# Crystals that contain bromine: volume per atom and density

Ran 7 crystals that contain bromine in VASP with LDA. The table lists the resulting volume per atom and density. Mean atomic mass was taken from the chemical formula. No calculation involved.

```
crystal,structure,volume per atom (Å³),density (g/cm³),mean atomic mass (u)
SmBr2,fluorite,29.8,5.8,103
Cs2AgSbBr6,Fm-3m,32.4,5.0,97
RbBr,zinc blende,51.9,2.6,83
CsGeBr3,cubic perovskite,31.1,4.8,89
KBr,NiAs type,32.6,3.0,60
GeBr2,CdI2 type,27.1,4.8,77
KBr,zinc blende,45.4,2.2,60
```

Density and volume per atom tend to move in opposite directions here. There are exceptions. Compare Cs2AgSbBr6 and GeBr2. Cs2AgSbBr6 has the higher density, 5.0 g/cm³ against 4.8 g/cm³. But its volume per atom is larger, 32.4 Å³ against 27.1 Å³. Mean atomic mass: 97 u for Cs2AgSbBr6, 77 u for GeBr2. Density is mean atomic mass over volume per atom. So Cs2AgSbBr6 is denser than GeBr2, although its volume per atom is larger.